# Surface energy, density of states near the Fermi level and band gap for a set of films that contain oxygen

The table lists surface energy, density of states near the Fermi level and band gap for 7 films that contain oxygen, calculated with PBE in GPAW 26.7.0.

```
crystal         crystal structure    film  surface energy (J/m²)  DOS within 0.2 eV of the Fermi level (states/eV per atom)  band gap (eV)
IrO2(100)                P4_2/mnm   6.8 Å                    1.9                                                        0.8           0.00
CuO(101)                 P4_2/mmc   7.7 Å                    0.6                                                        0.7           0.00
MoSO(100)                    Cmmm  13.8 Å                    0.4                                                        0.6           0.00
NbWO4(100)                   Cmmm  10.6 Å                    1.4                                                        0.5           0.00
MgCu2O3(010)                 Pmmn   9.5 Å                    1.2                                                        0.4           0.00
HfTa2O6(10-10)              P-3m1  12.6 Å                    0.5                                                        0.4           0.00
WO2(100)                   rutile   7.5 Å                    1.5                                                        0.4           0.00
```

No pattern connecting surface energy and density of states near the Fermi level emerges from this table.